## Mean nearest-neighbour distance, density of states near the Fermi level and surface energy of films that contain tin

Each of the 18 films that contain tin below appears with its mean nearest-neighbour distance, density of states near the Fermi level and surface energy. The values come from calculations with PBEsol in the unnamed code.

| crystal | crystal structure | film | mean nearest-neighbour distance (Å) | DOS within 0.2 eV of the Fermi level (states/eV per atom) | surface energy (J/m²) |
|---|---|---|---|---|---|
| Rh2Sn(010) | Pnma | 8.4 Å | 2.62 | 0.9 | 1.820 |
| SiSn2Pb(010) | P2_1/m | 6.7 Å | 2.70 | 0.4 | 0.550 |
| CuSn(10-10) | NiAs type | 7.1 Å | 2.53 | 0.5 | 0.999 |
| Si2GeSnC2(100) | Imm2 | 7.8 Å | 2.01 | 0.2 | 1.716 |
| CoRu2Sn(110) | Heusler | 4.3 Å | 2.48 | 1.6 | 1.728 |
| RuSn2(100) | I4/mcm | 9.5 Å | 2.67 | 0.8 | 1.309 |
| WGeSn(100) | C2/m | 13.0 Å | 2.73 | 0.6 | 1.295 |
| Ti3Sn(10-10) | P6_3/mmc | 10.1 Å | 2.82 | 1.4 | 1.741 |
| GeSn(100) | C2/m | 16.1 Å | 2.71 | 0.5 | 0.540 |
| Ni3Sn3Bi(010) | Cm | 8.2 Å | 2.56 | 0.7 | 1.082 |
| CuAuSn2(11-20) | P312 | 3.7 Å | 2.62 | 0.4 | 0.695 |
| AuSn(10-10) | NiAs type | 15.0 Å | 2.79 | 0.4 | 0.692 |
| CaRu4Sn6(001) | I-42m | 9.8 Å | 2.66 | 0.8 | 1.537 |
| HfSn2(0001) | P6_222 | 12.6 Å | 2.95 | 0.6 | 1.381 |
| ZrTiSn2(100) | Pmn2_1 | 6.3 Å | 2.80 | 0.8 | 1.322 |
| Ge2SnPb2C(100) | I-4m2 | 6.2 Å | 2.40 | 0.4 | 0.296 |
| CoCuSn2(10-10) | P-3m1 | 6.9 Å | 2.50 | 0.7 | 1.218 |
| Cu3Sn(0001) | P6_3/mmc | 4.2 Å | 2.57 | 0.5 | 1.159 |

- At the top of the range in surface energy stands Rh2Sn(010) with 1.820 J/m². At the bottom stands Ge2SnPb2C(100) with 0.296 J/m².
- Crystals with a higher density of states near the Fermi level tend to have a higher surface energy as well.
- One exception involves Ni3Sn3Bi(010) and Si2GeSnC2(100). Although Ni3Sn3Bi(010) has the higher density of states near the Fermi level, with 0.7 states/eV per atom against 0.2 states/eV per atom, its surface energy of 1.082 J/m² is lower than that of Si2GeSnC2(100), 1.716 J/m².
- Averaged over the 3 crystals that contain ruthenium, the surface energy comes to 1.525 J/m², compared with 1.100 J/m² for the rest.